## Computed density, Poisson's ratio, volume per atom and elastic constant C44 for crystals of space group P-4m2

The table below lists the density, Poisson's ratio, volume per atom and elastic constant C44 of 14 crystals of space group P-4m2, calculated with MACE-MPA-0 in MACE. Whether each of these crystals can actually be prepared is not determined by calculations of this type, and several exist only on paper.

| crystal | density (g/cm³) | Poisson's ratio | volume per atom (Å³) | C44 (GPa) |
|---|---|---|---|---|
| Nb2Co3Ir3 | 14.112 | 0.3019 | 13.8 | 157.8 |
| Nb2Co2SiGe | 7.214 | 0.3179 | 15.5 | 85.2 |
| TiTa3Co8 | 11.602 | 0.3497 | 12.7 | 83.6 |
| TaNb2Co8Mo | 10.259 | 0.3492 | 12.6 | 82.1 |
| TiNb3Co8 | 8.687 | 0.3585 | 12.7 | 74.7 |
| TaIr2Mo5 | 13.906 | 0.3580 | 15.6 | 61.6 |
| Ga3CuP2S2 | 4.121 | 0.3042 | 20.1 | 42.1 |
| Ga3CuP2Se2 | 4.696 | 0.2951 | 21.8 | 40.3 |
| Ga3CuP2Te2 | 5.030 | 0.2973 | 24.3 | 36.1 |
| SiGeSn2 | 5.043 | 0.3317 | 27.8 | 29.6 |
| NiPd2PtGe2 | 11.265 | 0.4041 | 15.0 | 28.1 |
| AlIn2BSb4 | 5.275 | 0.3341 | 29.7 | 24.4 |
| Mn2NCl | 4.403 | 0.3638 | 15.0 | 8.6 |
| Cs2Sr2Br3Cl3 | 3.231 | 0.2974 | 40.5 | 5.1 |

Among these crystals, the elastic constant C44 is highest for Nb2Co3Ir3 (157.8 GPa) and lowest for Cs2Sr2Br3Cl3 (5.1 GPa). A tendency can be observed for the density to be higher in crystals whose elastic constant C44 is higher, though not without exceptions. The tendency does not hold for Ga3CuP2S2 and AlIn2BSb4. The elastic constant C44 is 42.1 GPa for Ga3CuP2S2 and 24.4 GPa for AlIn2BSb4, but the density of Ga3CuP2S2, 4.121 g/cm³, is lower than the 5.275 g/cm³ of AlIn2BSb4. In the sequence Ga3CuP2S2 42.1 GPa, Ga3CuP2Se2 40.3 GPa, Ga3CuP2Te2 36.1 GPa, where only one element changes down a group, each step brings a fall in the elastic constant C44. Although the elastic constant C44 of Nb2Co2SiGe (85.2 GPa) is close to that of TiTa3Co8 (83.6 GPa), the two differ markedly in density, with 7.214 g/cm³ and 11.602 g/cm³.